**Calculated band gaps of crystals that contain tin**

The entries in the table are the band gaps of 10 crystals that contain tin, computed with PBE in Quantum ESPRESSO 7.5. These calculations start from structures relaxed with PBEsol, not with the method used for the properties themselves. The mean atomic mass in the table is not a result of the calculations but follows directly from the chemical formula.

```
crystal	structure	mean atomic mass (u)	band gap (eV)
HfGe2SnO8	Cmm2	48	1.842
ZnCdSnO4	Imma	51	0.544
HfSnS4	Imma	71	0.417
SnNF	half-Heusler	51	0.381
SnS2	I4/m	61	0.302
HgSn4S5	I4/mmm	84	0.000
In4Ag3Sn	Pm	113	0.000
CoNiSn4	P4/mmm	99	0.000
SiGe2Sn	P3m1	73	0.000
Sn2SN2	P6_3/mmc	59	0.000
```

On the whole, the mean atomic mass is lower where the band gap is larger. An exception is found in HfSnS4 and Sn2SN2, where the crystal with the larger band gap, HfSnS4 (0.417 eV against 0.000 eV), has the higher mean atomic mass, 71 u against 59 u.